### Mean nearest-neighbour distance and formation energy of crystals that contain phosphorus

For 10 crystals that contain phosphorus, the table gives the mean nearest-neighbour distance and formation energy as obtained from PBE calculations carried out with the unnamed code.

```
crystal        structure  mean nearest-neighbour distance (Å)  formation energy (eV/atom)
Al2GaIn2P5            Pm                                2.423                     −0.4188
Mg2Zn2Si4P3N5         P1                                1.945                     −0.6491
Al2Ga6PN7             Cm                                1.967                     −0.5385
Ga3InP4            P-43m                                2.419                     −0.3638
AsPO5                 Cc                                1.588                     −1.4391
Al5P3N2              R3m                                2.114                     −0.6098
Al12SbAs9P2           Pm                                2.453                     −0.4740
AlGa5P6               R3                                2.381                     −0.4583
Zn2CdSb2P4         P-42m                                2.603                      0.1654
Sn4As3P            Pm-3m                                2.879                     −0.0383
```

Of the crystals listed, Zn2CdSb2P4 has the highest formation energy, 0.1654 eV/atom, and AsPO5 the lowest, −1.4391 eV/atom. If the crystals are compared in pairs, the one with the larger mean nearest-neighbour distance mostly has the higher formation energy too. An exception is found in Al12SbAs9P2 and Ga3InP4, where the crystal with the larger mean nearest-neighbour distance, Al12SbAs9P2 (2.453 Å against 2.419 Å), has the lower formation energy, −0.4740 eV/atom against −0.3638 eV/atom.

Calculations of this kind cannot tell us whether all of these crystals can actually be made, and some of them exist only on paper.